Computed substitution energy and change in volume per atom of germanium-doped crystals

The values in the table were obtained from r2SCAN calculations in GPAW 26.7.0 and cover the substitution energy and change in volume per atom of 10 germanium-doped crystals.

| crystal | crystal structure | defect | substitution energy (eV) | change in volume (%) |
|---|---|---|---|---|
| Ga3SbAs2 | P3m1 | Ge-doped, cell of 36 atoms | 0.44 | -1.75 |
| TiO2 | Fd-3m | Ge-doped, cell of 24 atoms | 4.47 | -1.64 |
| CaAl2 | cubic Laves | Ge-doped, cell of 24 atoms | -0.22 | -0.55 |
| YAl2 | cubic Laves | Ge-doped, cell of 24 atoms | -0.07 | -0.49 |
| Ga2Te5 | I4/m | Ge-doped, cell of 28 atoms | 1.45 | -0.02 |
| GaAlAs2 | P2/m | Ge-doped, cell of 32 atoms | 1.15 | 0.06 |
| V6SiAs | Pm-3 | Ge-doped, cell of 32 atoms | 0.62 | 0.19 |
| CaAlSi | P-6m2 | Ge-doped, cell of 24 atoms | -0.20 | 0.30 |
| Al2PN | P3m1 | Ge-doped, cell of 36 atoms | 2.59 | 0.33 |
| WMoSi4 | P2 | Ge-doped, cell of 36 atoms | 0.73 | 0.52 |

In this set, the change in volume per atom was largest for Ge-doped WMoSi4, with 0.52 %, and smallest for Ge-doped Ga3SbAs2, with -1.75 %. The values did not reveal any clear link between the substitution energy and the change in volume per atom. The 3 crystals that contain silicon had a mean change in volume per atom of 0.34 %, against -0.58 % for the remaining crystals. Defects carried no charge in these calculations. Their energies were referenced to the pure elements, which served as the source and sink of the exchanged atoms.